# Values of maximum atomic spin moments obtained for crystals of four elements

For 9 crystals of four elements, the maximum atomic spin moments were calculated with PBEsol using Quantum ESPRESSO, and the results are given in the following table. Relaxation of the crystal structures had been carried out beforehand with PBE. The mean atomic mass given in the table was not a result of the calculations but followed from the chemical formula.

| crystal | mean atomic mass (u) | max. spin moment of an atom (μB) |
|---|---|---|
| Y2AlCo2As (P4mm) | 66 | 0.3 |
| SrCoCO2 (P4/mmm) | 38 | 0.8 |
| Ba2LaIrO6 (R-3) | 70 | 0.9 |
| Sr2HfRuO6 (P4/mbm) | 55 | 1.0 |
| Mn2Al2GaGe (P4mm) | 51 | 2.0 |
| LaYCr2O6 (R3) | 43 | 2.2 |
| Fe2CuPdN (P4/mmm) | 59 | 2.4 |
| Sr3ZnFe2O6 (P4/mmm) | 45 | 2.8 |
| FeNiPdPt (Cmmm) | 104 | 3.1 |

Of the crystals in the table, FeNiPdPt had the largest maximum atomic spin moment, at 3.1 μB, and Y2AlCo2As the smallest, at 0.3 μB. Across these crystals, the maximum atomic spin moment varied without any evident pattern with respect to the mean atomic mass.